The following 8 crystals of space group I-4m2 are listed with their elastic constant C13, formation energy and entropy at 298 K, as calculated in VASP with PBEsol.

| crystal | C13 (GPa) | formation energy (eV/atom) | entropy at 298 K (J/(K·mol of atoms)) |
|---|---|---|---|
| MgHg2Te3 | 34.12 | -0.36 | 48.55 |
| Mg2ZnTe3 | 34.18 | -0.67 | 39.78 |
| Ga2InSb3 | 36.11 | -0.09 | 40.81 |
| Al2GaAs3 | 52.80 | -0.39 | 29.52 |
| Al3As2P | 58.21 | -0.47 | 25.54 |
| Ga3As2N | 66.19 | -0.16 | 29.16 |
| B3SbAs2 | 69.41 | 0.16 | 17.63 |
| Al2InN3 | 145.92 | -0.96 | 14.41 |

Entropy at 298 K: maximum 48.55 J/(K·mol of atoms) (MgHg2Te3), minimum 14.41 J/(K·mol of atoms) (Al2InN3). In most cases, the higher the elastic constant C13, the lower the entropy at 298 K. One exception: Ga2InSb3, with elastic constant C13 36.11 GPa, has an entropy at 298 K of 40.81 J/(K·mol of atoms), while Mg2ZnTe3, with elastic constant C13 34.18 GPa, has 39.78 J/(K·mol of atoms). So Ga2InSb3 has the higher elastic constant C13 but its entropy at 298 K is higher. Of the crystals listed, 3 contain aluminium. Their mean entropy at 298 K is 23.16 J/(K·mol of atoms), against 35.19 J/(K·mol of atoms) for the others.